### Table of electron affinity and ionisation energy for films with (001) faces

This table summarises the electron affinity and ionisation energy of 13 films with (001) faces. Each value comes from a revTPSS calculation run in VASP. The crystal structures were relaxed beforehand with PBEsol.

| crystal | crystal structure | film | electron affinity (eV) | ionisation energy (eV) |
|---|---|---|---|---|
| Ba2HfO4(001) | I4/mmm | 6.7 Å | 0.849 | 3.66 |
| Ba2ZnO3(001) | C2/c | 12.4 Å | 1.482 | 4.07 |
| ZnP2(001) | – | 14 Å, P at the surface | 3.468 | 5.03 |
| Ta3In3Se4O8(001) | – | 8 Å, Se at the surface | 5.461 | 5.96 |
| SnS2(001) | Fd-3m | 5.2 Å | 4.419 | 5.98 |
| KF(001) | rock salt | 21.2 Å | 0.547 | 6.03 |
| SnO2(001) | rutile | 4.8 Å | 5.548 | 6.24 |
| LiAlO2(001) | P4_12_12 | 9.4 Å | 2.312 | 6.32 |
| ZnSn2O5(001) | Cmcm | 15.4 Å | 5.511 | 6.45 |
| ZrHfO4(001) | P2_1/c | 5.4 Å | 2.892 | 6.73 |
| GeO2(001) | rutile | 4.3 Å | 6.150 | 6.94 |
| LiCl(001) | rock salt | 7.6 Å | 0.945 | 7.08 |
| CaF2(001) | Pnma | 13.9 Å | 0.890 | 7.68 |

At 7.68 eV, the ionisation energy of CaF2(001) is the highest in the set. At the other end, Ba2HfO4(001) has an ionisation energy of 3.66 eV. Sorting by electron affinity does not bring the ionisation energy into any recognisable order. Averaged over the 3 crystals that contain zinc, the ionisation energy is 5.18 eV. The remaining crystals average 6.26 eV.